The band gaps given below for 19 crystals that contain oxygen come from calculations with PBE+D3(BJ) in SIESTA. The crystal structures had been relaxed beforehand with PBEsol. The mean atomic mass needs no calculation, as it follows from the formula alone.

| crystal | structure | band gap (eV) | mean atomic mass (u) |
|---|---|---|---|
| MgCd7O8 | P3m1 | 0.00 | 58.7 |
| CdO | wurtzite | 0.00 | 64.2 |
| MgZn7O8 | P3m1 | 1.18 | 38.1 |
| ZnCdSn2O6 | R3 | 1.34 | 51.1 |
| Mg3Zn5O8 | P3m1 | 1.39 | 33.0 |
| GaInO3 | P6_3/mmc | 1.53 | 46.5 |
| La2S2O | Pnma | 2.02 | 71.6 |
| La8Se7SO4 | P1 | 2.11 | 88.0 |
| La8Se3S5O4 | P1 | 2.14 | 78.6 |
| La8SeS7O4 | P1 | 2.14 | 73.9 |
| Ga2O3 | C2/m | 2.20 | 37.5 |
| Na4SnO4 | P-1 | 2.25 | 30.5 |
| Al4Bi2O9 | Pbam | 2.72 | 44.7 |
| Ge2N2O | Cmc2_1 | 2.81 | 37.9 |
| GeO2 | P4_12_12 | 3.38 | 34.9 |
| MgZnSi2O6 | C2/c | 4.30 | 24.2 |
| Mg2SiO4 | P-3m1 | 4.76 | 20.1 |
| Si2N2O | Cmc2_1 | 5.15 | 20.0 |
| Mg3B2O6 | Pnnm | 5.42 | 17.3 |

As a rule, though not in every case, the crystals with a larger band gap are those with a lower mean atomic mass. A counterexample is La8Se3S5O4, whose band gap (2.14 eV) is larger than that of MgZn7O8 (1.18 eV) but whose mean atomic mass (78.6 u) is higher than the value for MgZn7O8 (38.1 u). Some of these crystals exist only on paper, and calculations like these do not show which of them can be made.